# Phosphorus-doped crystals that contain sulfur: substitution energy and change in volume per atom

The following table covers 10 phosphorus-doped crystals that contain sulfur. The substitution energy and change in volume per atom given there were calculated in UPET with PET-OMat-S.

| crystal | crystal structure | defect | substitution energy (eV) | change in volume (%) |
|---|---|---|---|---|
| CuAgS | Pnma | P-doped, cell of 24 atoms | 0.5 | 2.42 |
| Al2CS | R3m | P-doped, −2% biaxial strain in the (0001) plane, cell of 28 atoms | -0.4 | 1.31 |
| MgHgS2 | R3m | P-doped, cell of 28 atoms | 2.4 | 0.62 |
| BeCd3S4 | P-43m | P-doped, cell of 32 atoms | 1.9 | 0.58 |
| MgCdS2 | P4/mmm | P-doped, cell of 32 atoms | 2.3 | 0.47 |
| NaCrS2 | R-3m | P-doped, −3% biaxial strain in the (0001) plane, cell of 28 atoms | 1.8 | 0.46 |
| Mg2SeS | C2/m | P-doped, −2.4% biaxial strain in the (11-20) plane, cell of 36 atoms | 2.3 | 0.39 |
| MgZnCd2S2O2 | Amm2 | P-doped, cell of 32 atoms | 2.0 | 0.12 |
| Pb2TeS | R-3m | P-doped, cell of 28 atoms | 1.5 | -0.52 |
| Cd6Te2SeS3 | P3m1 | P-doped, cell of 36 atoms | 1.1 | -1.81 |

The substitution energy does not follow the change in volume per atom in any clear way here. The highest substitution energy belongs to P-doped MgHgS2 (2.4 eV), and the lowest substitution energy to P-doped Al2CS (-0.4 eV). Averaged over the 4 crystals that contain magnesium, the substitution energy is 2.2 eV. For the remaining crystals it is 1.1 eV.

All defects considered here are neutral. Their energies are given for atoms exchanged with the pure elements.